Lattice parameter a and density for a set of crystals with the fcc structure

Calculated with PBE+D4 in VASP, the lattice parameter a and density of 9 crystals with the fcc structure are collected in the table below.

```
crystal  a (Å)  density (g/cm³)
Zn        3.87             7.49
Cu        3.58             9.22
Al        3.99             2.83
Ca        5.51             1.59
Y         5.01             4.70
Au        4.11            18.91
Sc        4.60             3.07
Tc        3.84            11.36
Cs        7.69             1.94
```

At the top of the lattice parameter a range sits Cs with 7.69 Å. At the bottom is Cu with 3.58 Å. By and large, density decreases as lattice parameter a increases across these crystals. Against the tendency, Y shows a larger lattice parameter a than Al (5.01 Å vs. 3.99 Å), while its density is higher (4.70 g/cm³ vs. 2.83 g/cm³). Au and Zn form a further exception. Au has the larger lattice parameter a (4.11 Å against 3.87 Å), yet its density (18.91 g/cm³) is higher than that of Zn (7.49 g/cm³).